We calculated the effective hole mass and effective electron mass of 8 crystals of space group Imm2 that contain tellurium. The method was r2SCAN, and the program was the unnamed code. The calculations do not give the mean atomic mass. We obtain it from the formula.

| crystal | hole mass (mₑ) | electron mass (mₑ) | mean atomic mass (u) |
|---|---|---|---|
| Cd4HgTe4Se | 0.19 | 0.1 | 123.96 |
| ZnCd4Te5 | 0.21 | 0.1 | 115.30 |
| MgCdHgTe3 | 0.22 | 0.1 | 120.02 |
| Zn3Te2Se | 0.25 | 0.1 | 88.39 |
| MgZn2Te3 | 0.30 | 0.1 | 89.64 |
| Zn4BeTe2Se3 | 0.31 | 0.1 | 76.26 |
| Mg5Hg2Te6Se | 0.49 | 0.2 | 97.66 |
| Zn4CdTeSe4 | 0.56 | 0.1 | 81.74 |

As a rule, the effective hole mass is smaller where the mean atomic mass is higher. The rule does not always hold. Zn3Te2Se and Mg5Hg2Te6Se are a counterexample. With 97.66 u against 88.39 u, Mg5Hg2Te6Se has the higher mean atomic mass. But its effective hole mass is larger: 0.49 mₑ, against 0.25 mₑ for Zn3Te2Se.